Ran 6 nitrogen vacancies in the unnamed code with r2SCAN. The table lists the resulting maximum shift of a host atom, maximum gap near the Fermi level and outward shift of the neighbours.

| crystal | crystal structure | defect | max. shift of a host atom (Å) | max. gap near the Fermi level (eV) | mean outward shift of neighbours (Å) |
|---|---|---|---|---|---|
| NaCNO | R3m | N vacancy, cell of 51 atoms | 0.4 | 4.428 | -0.371 |
| Sc4AlInN6 | C2/m | N vacancy (site 1 of 2), cell of 47 atoms | 0.2 | 1.005 | 0.069 |
| Si3Ge3N8 | Imm2 | N vacancy (site 2 of 4), cell of 27 atoms | 0.1 | 1.508 | 0.006 |
| ScN | rock salt | N vacancy, cell of 31 atoms | 0.1 | 0.402 | 0.074 |
| ScAlIn3N5 | R3m | N vacancy (site 1 of 5), cell of 29 atoms | 0.0 | 0.807 | 0.021 |
| ScInN2 | R-3m | N vacancy (next to 6 In), cell of 31 atoms | 0.0 | 0.433 | 0.011 |

Crystals with a larger maximum gap near the Fermi level mostly have a smaller outward shift of the neighbours. Not without exceptions. Compare the N vacancy in Sc4AlInN6 and the N vacancy in ScInN2. The N vacancy in Sc4AlInN6 has the larger maximum gap near the Fermi level, 1.005 eV against 0.433 eV. But its outward shift of the neighbours is larger, 0.069 Å against 0.011 Å.